# Table of maximum zone-centre phonon frequency without LO shift, c-axis lattice thermal conductivity at 300 K and volume per atom: crystals that contain antimony

This table covers 8 crystals that contain antimony. Their maximum zone-centre phonon frequency without LO shift, c-axis lattice thermal conductivity at 300 K and volume per atom come from r2SCAN calculations run in the unnamed plane-wave code.

```json
[
  {"crystal": "Ga3In2Sb5", "structure": "I-4m2", "max. phonon at Γ, no LO shift (cm⁻¹)": 217, "c-axis lattice thermal conductivity at 300 K (W/(m K))": 9.37, "volume per atom (Å³)": 31.32},
  {"crystal": "In6Sb2AsP3", "structure": "P3m1", "max. phonon at Γ, no LO shift (cm⁻¹)": 318, "c-axis lattice thermal conductivity at 300 K (W/(m K))": 7.46, "volume per atom (Å³)": 29.25},
  {"crystal": "Al3Ga2Sb5", "structure": "I-4m2", "max. phonon at Γ, no LO shift (cm⁻¹)": 340, "c-axis lattice thermal conductivity at 300 K (W/(m K))": 27.52, "volume per atom (Å³)": 29.23},
  {"crystal": "GaSb", "structure": "R-3m", "max. phonon at Γ, no LO shift (cm⁻¹)": 247, "c-axis lattice thermal conductivity at 300 K (W/(m K))": 20.49, "volume per atom (Å³)": 29.08},
  {"crystal": "Al3Ga3Sb5As", "structure": "P3m1", "max. phonon at Γ, no LO shift (cm⁻¹)": 334, "c-axis lattice thermal conductivity at 300 K (W/(m K))": 16.32, "volume per atom (Å³)": 28.03},
  {"crystal": "Ga4Sb3As", "structure": "P3m1", "max. phonon at Γ, no LO shift (cm⁻¹)": 250, "c-axis lattice thermal conductivity at 300 K (W/(m K))": 16.78, "volume per atom (Å³)": 27.31},
  {"crystal": "Al7Sb3As4", "structure": "R3m", "max. phonon at Γ, no LO shift (cm⁻¹)": 378, "c-axis lattice thermal conductivity at 300 K (W/(m K))": 21.86, "volume per atom (Å³)": 25.61},
  {"crystal": "Ga3B2Sb5", "structure": "R3m", "max. phonon at Γ, no LO shift (cm⁻¹)": 567, "c-axis lattice thermal conductivity at 300 K (W/(m K))": 14.41, "volume per atom (Å³)": 24.40}
]
```

The highest maximum zone-centre phonon frequency without LO shift in the table belongs to Ga3B2Sb5, at 567 cm⁻¹, and the lowest to Ga3In2Sb5, at 217 cm⁻¹. Where the maximum zone-centre phonon frequency without LO shift is higher, the volume per atom is usually smaller.

Al3Ga2Sb5 and Ga4Sb3As run against this tendency: Al3Ga2Sb5 has the higher maximum zone-centre phonon frequency without LO shift (340 cm⁻¹ against 250 cm⁻¹), yet its volume per atom is larger, 29.23 Å³ against 27.31 Å³. The comparison of In6Sb2AsP3 with GaSb gives one more exception. Although In6Sb2AsP3 has the higher maximum zone-centre phonon frequency without LO shift (318 cm⁻¹ against 247 cm⁻¹), its volume per atom is larger than that of GaSb (29.25 Å³ against 29.08 Å³).